The 8 crystals of two elements in the table come with their density of states near the Fermi level and Fermi velocity. These are PBE results from GPAW. We did not relax the structures again here. They had already been relaxed with r2SCAN. The mean atomic mass follows directly from each formula.

```
crystal          mean atomic mass (u)  DOS within 0.2 eV of the Fermi level (states/eV per atom)  mean Fermi velocity (×10⁵ m/s)
Ta2I (C2/m)                    162.93                                                       0.91                            3.55
Ta2Br (C2/m)                   147.27                                                       0.77                            3.70
Ta2Cl (C2/m)                   132.45                                                       0.67                            4.07
PbS (P4_2/mmc)                 119.63                                                       0.62                            3.25
TaMo3 (R-3m)                   117.20                                                       0.47                            7.29
TiW (CsCl type)                115.85                                                       1.67                            4.46
YSe (rock salt)                 83.94                                                       0.50                            8.51
HfSi2 (P6/mmm)                  78.22                                                       0.52                            7.59
```

In this table, the mean atomic mass tends to drop as the Fermi velocity rises. The tendency does not hold for Ta2Br compared with PbS. Ta2Br has the higher Fermi velocity, 3.70 ×10⁵ m/s against 3.25 ×10⁵ m/s. Its mean atomic mass of 147.27 u is still higher than the 119.63 u of PbS. The Fermi velocity ranges from 3.25 ×10⁵ m/s for PbS to 8.51 ×10⁵ m/s for YSe. Along Ta2Cl 4.07 ×10⁵ m/s, Ta2Br 3.70 ×10⁵ m/s, Ta2I 3.55 ×10⁵ m/s, every step down the group gives a lower value of Fermi velocity.